The table lists surface energy, minimum direct gap and electron affinity for 8 films that contain zinc. I calculated every value with PBEsol, running VASP 6.6.1.

| crystal | crystal structure | film | surface energy (J/m²) | minimum direct gap (eV) | electron affinity (eV) |
|---|---|---|---|---|---|
| MgZn3O4(010) | Cm | 6.5 Å | 1.14 | 1.800 | 4.1 |
| Zn5Te3S2(11-20) | R3m | 8.2 Å | 0.26 | 1.834 | 3.6 |
| ZnS(11-20) | R3m | 7.6 Å | 0.50 | 2.628 | 3.5 |
| Mg2Zn2SeS3(11-20) | P3m1 | 9.8 Å | 0.51 | 2.498 | 3.4 |
| MgZn2Se3(11-20) | P3m1 | 4.1 Å | 0.35 | 2.479 | 3.4 |
| ScZnGaO4(11-20) | R3m | 8.2 Å | 1.14 | 2.577 | 3.4 |
| CaZn2Sb2(11-20) | P-3m1 | 8.8 Å | 0.54 | 0.770 | 3.3 |
| Mg3Zn2O5(110) | I4/mmm | 8.5 Å | 0.89 | 2.120 | 3.0 |

ZnS(11-20) has the largest minimum direct gap in the table, at 2.628 eV, and CaZn2Sb2(11-20) the smallest, at 0.770 eV. The surface energy and the minimum direct gap don't seem to be related in any clear way here.